Work function and density of states near the Fermi level computed for films with (10-10) faces

The following data cover 16 films with (10-10) faces. For each crystal they give the work function and density of states near the Fermi level, calculated with r2SCAN in the unnamed plane-wave code. The crystal structures were relaxed beforehand with PBEsol.

```
crystal             crystal structure                     film  work function (eV)  DOS within 0.2 eV of the Fermi level (states/eV per atom)
Pd2Si(10-10)                    P-62m                   11.2 Å                4.76                                                       0.24
Ni6Ge2P(10-10)                  P-62m                   21.2 Å                4.84                                                       0.31
Zn3Ga3AgAu2(10-10)                  –  12 Å, Ag at the surface                4.55                                                       0.32
V2N3(10-10)                     P-3m1                    7.2 Å                3.75                                                       0.33
GeSn2C(10-10)                  P6_3mc                   16.9 Å                4.75                                                       0.37
Ba2SrPt3Sb3(10-10)                R32                    6.8 Å                3.14                                                       0.39
CoCu2Au3Sn6(10-10)              P-3m1                   10.8 Å                4.38                                                       0.51
Zr2CN(10-10)                     R-3m                    5.6 Å                3.76                                                       0.55
Ti2CN(10-10)                     R-3m                    5.2 Å                4.02                                                       0.58
ZrHf2C3(10-10)                  P-3m1                    8.5 Å                3.90                                                       0.61
ZrRuAs(10-10)                   P-62m                   11.4 Å                3.68                                                       0.61
Zr2InC(10-10)                P6_3/mmc                    8.7 Å                3.64                                                       0.62
Ta2NbN3(10-10)                  P-62c                    4.5 Å                4.44                                                       0.78
Os(10-10)                         hcp                   14.2 Å                5.14                                                       0.92
Ni3C(10-10)                      R-3c                    3.9 Å                4.87                                                       1.01
Ni(10-10)                         hcp                   16.9 Å                4.77                                                       1.52
```

Ni(10-10) shows the highest density of states near the Fermi level in the table, with 1.52 states/eV per atom. Pd2Si(10-10) lies at the other end, with 0.24 states/eV per atom. The table shows no clear relation between the density of states near the Fermi level and the work function. Crystals that contain nickel number 3 in this table. Their mean density of states near the Fermi level is 0.95 states/eV per atom, compared with 0.53 states/eV per atom for the others.